**Calculated maximum zone-centre phonon frequency without LO shift, density, minimum optical phonon frequency and mean nearest-neighbour distance of crystals of space group P-4m2**

For 8 crystals of space group P-4m2, we calculated the maximum zone-centre phonon frequency without LO shift, density, minimum optical phonon frequency and mean nearest-neighbour distance with MACE-MPA-0, using MACE 0.3.16. The results are collected in the table below.

```
crystal  max. phonon at Γ, no LO shift (cm⁻¹)  density (g/cm³)  min. optical phonon at Γ (cm⁻¹)  mean nearest-neighbour distance (Å)
GaBP2                                     493            3.797                              150                               2.1053
InB3P4                                    525            3.910                               74                               2.0570
ZrSO                                      439            4.025                               65                               2.2313
YTaS4                                     314            5.345                              −26                               2.6306
VFeN2                                     405            5.691                              −45                               1.8435
Ge2SnPb                                   175            6.448                               38                               2.6879
BiSbO4                                    522            8.430                             −140                               2.2036
Hf3NbO8                                   682            9.362                              −40                               2.0506
```

At the top of the range in density sits Hf3NbO8 with 9.362 g/cm³, and at the bottom GaBP2 with 3.797 g/cm³. As a rule, the minimum optical phonon frequency tends to be lower where the density is higher. Against the tendency, the minimum optical phonon frequency of Ge2SnPb is higher than that of YTaS4 (38 cm⁻¹ against −26 cm⁻¹), even though Ge2SnPb has the higher density (6.448 g/cm³ against 5.345 g/cm³). For the 3 entries that contain oxygen, the density averages 7.272 g/cm³. The remaining entries average 5.038 g/cm³. By convention, the table lists imaginary phonon frequencies as negative numbers. If any appear, the structure in its present form is not stable.